For 14 films that contain germanium, the work function and density of states near the Fermi level were calculated with PW91 using GPAW, and the results are collected in the following table. The atomic positions and cell shapes were optimized in advance with another method, PBE.

| crystal | crystal structure | film | work function (eV) | DOS within 0.2 eV of the Fermi level (states/eV per atom) |
|---|---|---|---|---|
| Ti2SiGe(010) | C2/m | 7.3 Å | 4.024 | 0.80 |
| TaWSi2Ge2(100) | – | 8 Å, Ge at the surface | 4.327 | 0.68 |
| TaPtWSi2Ge(100) | – | 8 Å, Pt at the surface | 4.838 | 0.67 |
| Ge2Pb3(0001) | – | 15 Å, Ge at the surface | 4.449 | 0.58 |
| TaWSi2GeSn(100) | – | 8 Å, Sn at the surface | 4.475 | 0.57 |
| CoNiSiGe(001) | P2_1/m | 17.8 Å | 4.473 | 0.56 |
| TaWSi2GeC(100) | – | 8 Å, C at the surface | 4.548 | 0.52 |
| Ti3GeO2(10-10) | – | 10 Å, Ge at the surface | 4.448 | 0.52 |
| TiGe2(100) | Fddd | 5.1 Å | 4.654 | 0.50 |
| HfTiSi2Ge2(100) | C2 | 8.8 Å | 4.106 | 0.50 |
| Ni2SiGe(110) | Pmm2 | 4.6 Å | 4.788 | 0.40 |
| W3Si5Ge(010) | Fmm2 | 20.7 Å | 4.379 | 0.38 |
| Si3Ge4SnPbC(010) | Cm | 7.8 Å | 4.186 | 0.30 |
| Si3Ge4C(11-20) | P3m1 | 5.7 Å | 4.745 | 0.25 |

The density of states near the Fermi level does not follow the work function in any evident way here. The largest work function in the table belongs to TaPtWSi2Ge(100) (4.838 eV), while Ti2SiGe(010) has the smallest (4.024 eV).